Crystals that contain indium: calculated formation energy and band gap

Calculated values only: formation energy and band gap of 13 crystals that contain indium, obtained with SIESTA at the PBE+D3(BJ) level. The mean atomic mass is not a calculated result. It follows directly from the formula.

```json
[
  {"crystal": "AlInBi2", "structure": "F-43m", "formation energy (eV/atom)": 0.13, "mean atomic mass (u)": 139.9, "band gap (eV)": 0.0},
  {"crystal": "InAlSb2", "structure": "F-43m", "formation energy (eV/atom)": -0.06, "mean atomic mass (u)": 96.3, "band gap (eV)": 0.5},
  {"crystal": "GaIn2SbP2", "structure": "P3m1", "formation energy (eV/atom)": -0.13, "mean atomic mass (u)": 80.5, "band gap (eV)": 0.0},
  {"crystal": "In2Te5", "structure": "Cmc2_1", "formation energy (eV/atom)": -0.19, "mean atomic mass (u)": 123.9, "band gap (eV)": 0.6},
  {"crystal": "ZnIn2Te4", "structure": "I-42m", "formation energy (eV/atom)": -0.28, "mean atomic mass (u)": 115.1, "band gap (eV)": 0.6},
  {"crystal": "Al2GaIn9Te3Se9", "structure": "P31m", "formation energy (eV/atom)": -0.45, "mean atomic mass (u)": 93.8, "band gap (eV)": 0.2},
  {"crystal": "In4TeSe2S", "structure": "P3m1", "formation energy (eV/atom)": -0.47, "mean atomic mass (u)": 97.1, "band gap (eV)": 0.3},
  {"crystal": "AlGaIn2Se6", "structure": "P-6m2", "formation energy (eV/atom)": -0.50, "mean atomic mass (u)": 80.0, "band gap (eV)": 0.0},
  {"crystal": "In4Se3S", "structure": "P-6m2", "formation energy (eV/atom)": -0.53, "mean atomic mass (u)": 91.0, "band gap (eV)": 0.3},
  {"crystal": "ZnIn2Se4", "structure": "Aem2", "formation energy (eV/atom)": -0.56, "mean atomic mass (u)": 87.3, "band gap (eV)": 0.9},
  {"crystal": "GaInSeS", "structure": "Pm", "formation energy (eV/atom)": -0.60, "mean atomic mass (u)": 73.9, "band gap (eV)": 0.8},
  {"crystal": "InAlN2", "structure": "Cm", "formation energy (eV/atom)": -0.78, "mean atomic mass (u)": 42.5, "band gap (eV)": 1.2},
  {"crystal": "ZnIn2S4", "structure": "spinel", "formation energy (eV/atom)": -0.84, "mean atomic mass (u)": 60.5, "band gap (eV)": 1.4}
]
```

Crystals with a higher formation energy mostly have a smaller band gap, though not in every case. Not every pair fits. InAlSb2 has -0.06 eV/atom for the formation energy and AlGaIn2Se6 has -0.50 eV/atom, but the band gap of InAlSb2 (0.5 eV) is larger than that of AlGaIn2Se6 (0.0 eV). The 3 crystals that contain zinc have a mean band gap of 1.0 eV. The others average 0.4 eV. With PBE+D3(BJ), calculated band gaps usually come out smaller than measured values.